### Minimum direct gap and mean nearest-neighbour distance of crystals of space group P2_1/c that contain selenium

We calculated the minimum direct gap and mean nearest-neighbour distance of 8 crystals of space group P2_1/c that contain selenium with PBE. The calculations used VASP. The table gives the results. The mean atomic mass comes from the chemical formula, not from the calculations.

```
crystal   mean atomic mass (u)  minimum direct gap (eV)  mean nearest-neighbour distance (Å)
PbPSe3                    95.0                     1.84                                2.399
Cs2Se                    114.9                     1.82                                3.604
SnSe2O6                   41.4                     3.32                                1.776
SiPSe3                    59.2                     1.38                                2.286
SnPSe3                    77.3                     1.44                                2.355
LaAgTeSe                 113.3                     0.66                                2.784
GePSe3                    68.1                     1.46                                2.302
Na2ZnSe2                  53.9                     1.70                                2.643
```

For mean nearest-neighbour distance, Cs2Se stands at the top with 3.604 Å. SnSe2O6 stands at the bottom with 1.776 Å. Mean atomic mass and mean nearest-neighbour distance mostly rise together. A higher mean atomic mass usually comes with a larger mean nearest-neighbour distance. An exception is SnPSe3. Its mean atomic mass of 77.3 u is higher than the 53.9 u of Na2ZnSe2. Its mean nearest-neighbour distance of 2.355 Å is smaller than the 2.643 Å of Na2ZnSe2. Consider SiPSe3 2.286 Å, GePSe3 2.302 Å, SnPSe3 2.355 Å, PbPSe3 2.399 Å. Here one element is replaced by the next one down its group. Each step raises the mean nearest-neighbour distance. Cs2Se and LaAgTeSe nearly match in mean atomic mass: 114.9 u against 113.3 u. In mean nearest-neighbour distance they do not: 3.604 Å against 2.784 Å.